Below you will find 8 films with (100) faces that contain silicon. Their mean nearest-neighbour distance and surface energy were computed with PET-OMat-S in UPET.

```
crystal	crystal structure	film	mean nearest-neighbour distance (Å)	surface energy (J/m²)
SiC(100)	Ama2	4.3 Å	1.7405	0.49
SnSiO4(100)	P-42_1m	6.7 Å	1.7503	0.78
Si4Ge2SnC3(100)	I-4m2	6.9 Å	2.0143	1.14
Pt2Si(100)	I4/mmm	11.9 Å	2.4617	1.45
NiSi(100)	Pmmn	10.4 Å	2.3217	1.60
YNi2Si2(100)	I4/mmm	3.9 Å	2.3543	1.65
ZrVSi2(100)	Pmn2_1	3.7 Å	2.4964	1.83
HfCo2Si2(100)	I4/mmm	7.4 Å	2.3440	2.45
```

On the whole, a larger mean nearest-neighbour distance goes with a higher surface energy in this table. Expect some exceptions. Not every pair follows this. For Pt2Si(100) the mean nearest-neighbour distance is 2.4617 Å and the surface energy is 1.45 J/m². For HfCo2Si2(100) they are 2.3440 Å and 2.45 J/m². So the larger mean nearest-neighbour distance here comes with the lower surface energy. NiSi(100) and HfCo2Si2(100) have nearly the same mean nearest-neighbour distance (2.3217 Å and 2.3440 Å), but their surface energy differs clearly: 1.60 J/m² against 2.45 J/m².